Point defects in crystals that contain zinc: gap between filled and empty levels, maximum shift of a host atom and outward shift of the neighbours

Listed are 7 point defects in crystals that contain zinc with their gap between filled and empty levels, maximum shift of a host atom and outward shift of the neighbours, all computed at the r2SCAN level in the unnamed plane-wave code.

```
crystal        crystal structure                                      defect  gap between filled and empty levels (eV)  max. shift of a host atom (Å)  mean outward shift of neighbours (Å)
Zn3Hg3Te2Se3S               P31m                Se vacancy, cell of 35 atoms                                     0.987                            2.2                                -0.266
Mg2ZnHgO4                   Amm2                Zn vacancy, cell of 31 atoms                                     0.158                            1.3                                 0.617
Zn5CdO6                     P3m1   O vacancy (site 6 of 6), cell of 35 atoms                                     0.606                            0.3                                -0.191
MgZn3Cd2O6                    Cm  Cd vacancy (site 2 of 2), cell of 35 atoms                                     0.000                            0.2                                 0.054
ZnAlInO4                     R3m         In-on-Al antisite, cell of 49 atoms                                     2.268                            0.2                                 0.206
ZnHg2Te3                      Cm  Zn vacancy (site 2 of 2), cell of 23 atoms                                     0.000                            0.2                                -0.131
ZnAlInSe4                    I-4         Al-on-In antisite, cell of 35 atoms                                     2.202                            0.2                                -0.181
```

Knowing the outward shift of the neighbours says little here about the gap between filled and empty levels. Of the crystals, 3 contain mercury. Their mean gap between filled and empty levels is 0.382 eV, against 1.269 eV for the rest.